**Elastic constant C11, shear modulus, Poisson's ratio and elastic constant C12 calculated for crystals of space group P-4m2**

I calculated the elastic constant C11, shear modulus, Poisson's ratio and elastic constant C12 of 12 crystals of space group P-4m2 with MACE-MPA-0, using MACE, and collected the results in the following table.

```
crystal,C11 (GPa),shear modulus (GPa),Poisson's ratio,C12 (GPa)
TaIr2Mo5,437.7,80.46,0.3580,193.2
TiCo3Rh3Mo,351.6,116.16,0.2864,179.2
MnFe2Co2Ni7,282.4,99.99,0.2783,142.5
Mn2Co3Ni3,258.4,99.62,0.2638,129.9
MgZnO2,206.8,43.73,0.3374,60.5
Al2PN,180.9,52.54,0.3176,79.0
In2PN,123.6,26.40,0.3460,48.7
Zn2SeS,109.6,28.81,0.3022,27.6
MgZnS2,107.1,24.35,0.3306,29.6
In2AsP,100.3,24.39,0.3234,32.1
Al2Ga2Sb3P,97.5,28.31,0.2906,25.4
GaInSb2,78.9,21.03,0.2982,18.1
```

- TiCo3Rh3Mo had the highest shear modulus of all the crystals, 116.16 GPa, whereas the shear modulus of GaInSb2 was the lowest, 21.03 GPa.
- I found that a higher elastic constant C11 usually went together with a higher shear modulus.
- An exception to this was TaIr2Mo5: its elastic constant C11 (437.7 GPa) was higher than that of MnFe2Co2Ni7 (282.4 GPa), but its shear modulus (80.46 GPa) was lower than that of MnFe2Co2Ni7 (99.99 GPa).
- The 3 crystals that contain cobalt had a mean shear modulus of 105.26 GPa, while the mean for the remaining crystals was 36.67 GPa.